For 13 point defects in crystals that contain tellurium, the table gives outward shift of the neighbours, defect formation energy and gap between filled and empty levels. The values come from optB88-vdW calculations run in CP2K 2026.2.

| crystal | crystal structure | defect | mean outward shift of neighbours (Å) | defect formation energy (eV) | gap between filled and empty levels (eV) |
|---|---|---|---|---|---|
| WMoTeS3 | P3m1 | S-on-Te antisite, cell of 24 atoms | -0.04 | -2.0 | 0.403 |
| Li3NbTe2S2 | Cmm2 | S-on-Te antisite, cell of 32 atoms | -0.28 | -1.2 | 1.151 |
| Sb4Te2Se3S | Cm | S-on-Se antisite (site 1 of 3), cell of 30 atoms | -0.04 | -0.1 | 0.396 |
| BaTe | CsCl type | Te vacancy, cell of 31 atoms | 0.17 | 0.1 | 0.000 |
| SnTe | rock salt | Sn vacancy, cell of 31 atoms | 0.01 | 0.7 | 0.000 |
| GeSb2Te2Se2 | R3m | Sb vacancy (next to 6 Se), cell of 27 atoms | 0.07 | 1.4 | 0.000 |
| GeBi2Te4 | R-3m | Te vacancy (3-fold site), cell of 27 atoms | -0.17 | 1.6 | 0.449 |
| BiSb3Te6 | R3m | Te vacancy (site 2 of 6), cell of 29 atoms | -0.10 | 1.6 | 0.304 |
| W3MoTe3Se5 | P3m1 | Te vacancy (site 1 of 3), cell of 35 atoms | -0.23 | 1.9 | 0.104 |
| Sb2TeSe2 | R3m | Sb vacancy (next to 6 Se), cell of 34 atoms | 0.07 | 2.1 | 0.000 |
| Pb4TeSe3 | Cmmm | Se-on-Pb antisite (next to 4 Se and 2 Te), cell of 32 atoms | 0.00 | 2.1 | 0.036 |
| W2Te2SeS | P3m1 | W vacancy (next to 3 S and 3 Te), cell of 23 atoms | 0.01 | 2.8 | 0.000 |
| WMoTe4 | P-6m2 | Te vacancy (next to 3 W), cell of 23 atoms | -0.24 | 2.9 | 0.107 |

The mean gap between filled and empty levels is 0.488 eV among the 4 crystals that contain sulfur and 0.111 eV among the others. On the whole, gap between filled and empty levels runs against outward shift of the neighbours: where the outward shift of the neighbours is larger, the gap between filled and empty levels tends to be smaller. Compare the S-on-Te antisite in WMoTeS3 with the Te vacancy in W3MoTe3Se5. The S-on-Te antisite in WMoTeS3 has the larger outward shift of the neighbours, -0.04 Å against -0.23 Å, and still its gap between filled and empty levels of 0.403 eV is larger than the 0.104 eV of the Te vacancy in W3MoTe3Se5. The tendency also fails for the S-on-Se antisite in Sb4Te2Se3S and the Te vacancy in WMoTe4. Although the S-on-Se antisite in Sb4Te2Se3S has the larger outward shift of the neighbours of the two (-0.04 Å versus -0.24 Å), its gap between filled and empty levels is larger: 0.396 eV against 0.107 eV. These are neutral defects, and their energies take the pure elements as the source and sink of atoms.